Calculations with r2SCAN+rVV10 in VASP 6.6.1 gave the density and volume per atom shown here. The table contains 11 crystals of the CsCl type. The column with the mean atomic mass comes from the formula alone.

| crystal | mean atomic mass (u) | density (g/cm³) | volume per atom (Å³) |
|---|---|---|---|
| GaN | 41.9 | 7.13 | 9.8 |
| AlO | 21.5 | 3.50 | 10.2 |
| HfN | 96.2 | 14.72 | 10.9 |
| CaSe | 59.5 | 4.15 | 23.8 |
| CdTe | 120.0 | 7.60 | 26.2 |
| PbSe | 143.1 | 9.03 | 26.3 |
| CsH | 67.0 | 4.18 | 26.6 |
| TlCl | 119.9 | 7.27 | 27.4 |
| SnTe | 123.2 | 7.32 | 27.9 |
| TlBr | 142.1 | 7.64 | 30.9 |
| CsI | 129.9 | 4.58 | 47.0 |

As a rule, a larger volume per atom comes with a higher mean atomic mass. The trend is clear but not strict. Against the trend, the mean atomic mass of SnTe is lower than that of PbSe, at 123.2 u against 143.1 u. This holds although the volume per atom of SnTe is larger, at 27.9 Å³ against 26.3 Å³. The largest volume per atom in the table belongs to CsI, at 47.0 Å³. The smallest belongs to GaN, at 9.8 Å³. PbSe and CsH have nearly the same volume per atom, at 26.3 Å³ and 26.6 Å³. Their values of the mean atomic mass differ clearly, at 143.1 u and 67.0 u.